11 films that contain palladium with their density of states near the Fermi level and work function, calculated with PBEsol in CP2K. Before these calculations, all structures were relaxed with PBE.

\begin{tabular}{lrrrr}
\hline
crystal & crystal structure & film & DOS within 0.2 eV of the Fermi level (states/eV per atom) & work function (eV) \\
\hline
Au2Pd7(110) & – & 12 Å, Au at the surface & 1.721 & 5.36 \\
TiPdGe(10-10) & P-62m & 15.4 Å & 0.752 & 4.33 \\
YPdGe(110) & half-Heusler & 6.8 Å & 0.699 & 3.60 \\
PdPtTe2(001) & C2/m & 13.6 Å & 0.635 & 4.72 \\
CoPdO2(11-20) & R-3m & 7.2 Å & 0.603 & 4.63 \\
Ca2CdPd(010) & – & 8 Å, Ca at the surface & 0.567 & 2.78 \\
PdSi(010) & Pnma & 3.5 Å & 0.508 & 4.67 \\
PdSe2(010) & Pa-3 & 9.4 Å & 0.414 & 4.99 \\
YPd2Sb2(100) & P4/nmm & 8.9 Å & 0.403 & 4.14 \\
Cu5Pd(100) & C2/m & 19.0 Å & 0.355 & 4.91 \\
NiPdRuSi6(100) & I4mm & 7.8 Å & 0.286 & 4.97 \\
\hline
\end{tabular}

Work function and density of states near the Fermi level show no clear relation in this table. Work function ranges from 2.78 eV for Ca2CdPd(010) to 5.36 eV for Au2Pd7(110).